### Crystals of space group Immm and their Debye temperature, formation energy and maximum zone-centre phonon frequency without LO shift

The Debye temperature, formation energy and maximum zone-centre phonon frequency without LO shift of 6 crystals of space group Immm were computed with LDA in VASP 6.6.1. The table collects the results. The column for mean atomic mass is derived from the formula alone.

```
crystal	elastic Debye temperature (K)	formation energy (eV/atom)	mean atomic mass (u)	max. phonon at Γ, no LO shift (cm⁻¹)
MgAg2	245	-0.20	80	238
TaNb2CN2	595	-1.16	68	679
Mg4HgO5	549	-2.49	38	613
Mg4CdO5	714	-2.70	29	627
Mg4ZnO5	829	-2.83	24	628
CaMg4O5	866	-3.11	22	642
```

Crystals with a higher Debye temperature mostly have a lower formation energy. Compare TaNb2CN2 and Mg4HgO5. The Debye temperature is 595 K for TaNb2CN2 and 549 K for Mg4HgO5. The formation energy of TaNb2CN2, −1.16 eV/atom, is nevertheless higher than that of Mg4HgO5, −2.49 eV/atom. In the series Mg4ZnO5 829 K, Mg4CdO5 714 K, Mg4HgO5 549 K, the Debye temperature decreases at every step. The highest Debye temperature in the table is that of CaMg4O5, 866 K. The lowest is that of MgAg2, 245 K.